Table of band gap and effective electron mass for crystals that contain carbon

This table holds the band gap and effective electron mass that I calculated for 11 crystals that contain carbon. The calculations were done with PBE in GPAW. Before these calculations, I had relaxed the crystal structures with PBEsol.

| crystal | structure | band gap (eV) | electron mass (mₑ) |
|---|---|---|---|
| Si4PbC5 | I-4 | 1.934 | 0.35 |
| Ge2CO6 | C222 | 3.409 | 0.54 |
| Si2CO6 | C222 | 6.031 | 0.55 |
| Si3CO8 | Cmmm | 2.113 | 0.55 |
| SiCO4 | P2_1 | 6.402 | 0.60 |
| Li4SiPCN3 | Amm2 | 1.485 | 0.62 |
| Na2CO3 | C2/m | 4.116 | 0.62 |
| Na3LiC2O6 | Cm | 4.053 | 0.68 |
| NaLiCO3 | C2/m | 4.481 | 0.71 |
| CaSe3C | R-3c | 1.031 | 0.80 |
| NaLi3C2O6 | C2/m | 4.417 | 0.81 |

I find the largest effective electron mass for NaLi3C2O6 (0.81 mₑ) and the smallest for Si4PbC5 (0.35 mₑ). The effective electron mass and the band gap do not appear to be related in any clear way here. For the 5 crystals that contain silicon, the effective electron mass averages 0.53 mₑ. For all other crystals in the table it averages 0.69 mₑ.